## Crystals of three elements: longitudinal speed of sound, Poisson's ratio, transverse speed of sound and maximum zone-centre phonon frequency without LO shift

Below, 16 crystals of three elements are listed together with their longitudinal speed of sound, Poisson's ratio, transverse speed of sound and maximum zone-centre phonon frequency without LO shift. All values were computed in UPET 0.3.1 with PET-OMat-S.

```
crystal   structure  longitudinal speed of sound (km/s)  Poisson's ratio  transverse speed of sound (km/s)  max. phonon at Γ, no LO shift (cm⁻¹)
Ga2InN3        P3m1                                6.40            0.258                              3.66                                   666
TiNb3O8        P2/m                                8.22            0.300                              4.39                                   657
LiCo3C        Pm-3m                                6.64            0.287                              3.63                                   645
InCo3O6          R3                                6.95            0.280                              3.84                                   643
Ta3NbC4      P4/mmm                                6.56            0.262                              3.73                                   600
NbV3Si4        Pmmm                                6.88            0.325                              3.51                                   442
NiMoSi2      Pmn2_1                                6.53            0.323                              3.34                                   441
NiPt3Si4         Pm                                4.87            0.333                              2.43                                   426
TaVGe4       Pmc2_1                                5.29            0.252                              3.04                                   308
Sc2SiPb      Pmn2_1                                4.45            0.263                              2.52                                   303
ZrMnNi2        Amm2                                4.87            0.364                              2.25                                   255
PdIr3Ge4         Pm                                4.46            0.316                              2.32                                   250
Fe2PdPt        Pmm2                                4.20            0.274                              2.34                                   239
NiPtMo2        Pmmm                                5.38            0.313                              2.81                                   224
ZrAgGe2      P4/nmm                                4.56            0.285                              2.50                                   205
CoAgSn2       P-3m1                                3.69            0.346                              1.79                                   200
```

A higher longitudinal speed of sound is, for most entries, accompanied by a higher transverse speed of sound. The trend does not hold for ZrMnNi2 and Sc2SiPb. Although the longitudinal speed of sound of ZrMnNi2, 4.87 km/s, is higher than that of Sc2SiPb, 4.45 km/s, the transverse speed of sound of ZrMnNi2 (2.25 km/s) is lower than that of Sc2SiPb (2.52 km/s). Separating the 3 crystals that contain niobium from the others gives mean longitudinal speeds of sound of 7.22 km/s and 5.25 km/s, respectively. The longitudinal speed of sound ranges from 3.69 km/s for CoAgSn2 to 8.22 km/s for TiNb3O8.